Calculated band gaps of crystals that contain oxygen

Below are the band gaps of 8 crystals that contain oxygen. The values are results of WC calculations carried out with FLEUR. Before the calculations, the structures were relaxed using r2SCAN. Values of the mean atomic mass follow from the composition and were not obtained from the calculations.

```json
[
  {"crystal": "CuBiSeO", "structure": "P4/nmm", "mean atomic mass (u)": 91.87, "band gap (eV)": 0.19},
  {"crystal": "La2O3", "structure": "Ia-3", "mean atomic mass (u)": 65.16, "band gap (eV)": 3.41},
  {"crystal": "In2O3", "structure": "C2/m", "mean atomic mass (u)": 55.53, "band gap (eV)": 0.85},
  {"crystal": "Ba2CoMoO6", "structure": "Fm-3m", "mean atomic mass (u)": 52.55, "band gap (eV)": 0.00},
  {"crystal": "SnO2", "structure": "I4_1/amd", "mean atomic mass (u)": 50.24, "band gap (eV)": 1.55},
  {"crystal": "ZrO2", "structure": "Pnma", "mean atomic mass (u)": 41.07, "band gap (eV)": 2.89},
  {"crystal": "NiO", "structure": "CsCl type", "mean atomic mass (u)": 37.35, "band gap (eV)": 0.00},
  {"crystal": "Zr2TiO6", "structure": "I4/mmm", "mean atomic mass (u)": 36.26, "band gap (eV)": 1.45}
]
```

The values show no clear connection between band gap and mean atomic mass.